# Crystals of space group C2/m that contain nitrogen: band gap, maximum zone-centre phonon frequency without LO shift and density

This table gives band gap, maximum zone-centre phonon frequency without LO shift and density for 12 crystals of space group C2/m that contain nitrogen. None of these values are measured. They come from PBEsol calculations carried out in the unnamed plane-wave code.

```
crystal     band gap (eV)  max. phonon at Γ, no LO shift (cm⁻¹)  density (g/cm³)
ScInN2              1.438                                583.19            6.566
Y3Sc2InN6           0.598                                587.83            5.895
Y3Sc2GaN6           0.375                                604.30            5.618
ZrTi4N5             0.000                                608.11            5.957
Y3Sc4N7             0.000                                609.30            5.151
Zr8C3N5             0.000                                615.06            7.138
Y3Sc2AlN6           0.177                                622.67            5.223
TiMoN2              0.000                                641.72            7.427
YSc3Al2N6           0.399                                644.23            4.590
Sc3Al2GaN6          0.691                                668.95            4.702
Sc4Ga3N7            0.605                                689.07            5.527
TaZn2N3             0.992                                691.41            9.487
```

For this set of crystals, the maximum zone-centre phonon frequency without LO shift does not follow the band gap in any obvious way. For Y3Sc2AlN6 622.67 cm⁻¹, Y3Sc2GaN6 604.30 cm⁻¹, Y3Sc2InN6 587.83 cm⁻¹, where one element moves down its group and the rest is unchanged, the maximum zone-centre phonon frequency without LO shift decreases with each step. Looking at the maximum zone-centre phonon frequency without LO shift column, the largest value is 691.41 cm⁻¹ for TaZn2N3 and the smallest is 583.19 cm⁻¹ for ScInN2. The band gaps here come from PBEsol, which usually gives smaller values than measurement.